# Computed minimum optical phonon frequency and elastic constant C12 of crystals of space group P-6m2

We run UPET with PET-OMat-S on 15 crystals of space group P-6m2 and report their calculated minimum optical phonon frequency and elastic constant C12 in the table.

| crystal | min. optical phonon at Γ (cm⁻¹) | C12 (GPa) |
|---|---|---|
| Pd4SiGe | -99.1 | 217.9 |
| Pd3Ge2 | -28.6 | 151.7 |
| Na3I2Br | 27.1 | 11.4 |
| Na6GeTe | 31.4 | 18.6 |
| CoNi4Cu5 | 37.5 | 144.5 |
| TaNbCo4 | 41.8 | 138.8 |
| CuAgSn2 | 49.4 | 63.1 |
| Sc2Te2Se | 51.9 | 59.4 |
| Na6CS | 67.4 | 33.2 |
| Al2NiAg | 68.7 | 76.5 |
| Hf2NCl | 75.3 | 89.2 |
| Ni2CuMo | 96.9 | 185.4 |
| ZnCo6P4 | 104.6 | 139.7 |
| AgPd2Sn | 119.1 | 103.8 |
| NbCo6Mo | 123.0 | 169.3 |

In this table, the elastic constant C12 and the minimum optical phonon frequency show no clear relation. The elastic constant C12 reaches its maximum for Pd4SiGe (217.9 GPa) and its minimum for Na3I2Br (11.4 GPa). The mean elastic constant C12 reaches 21.1 GPa among the 3 crystals that contain sodium and 128.3 GPa among the rest.

The phonon table uses negative numbers for imaginary frequencies. Each of these signals that the structure, as given, is not stable in this form.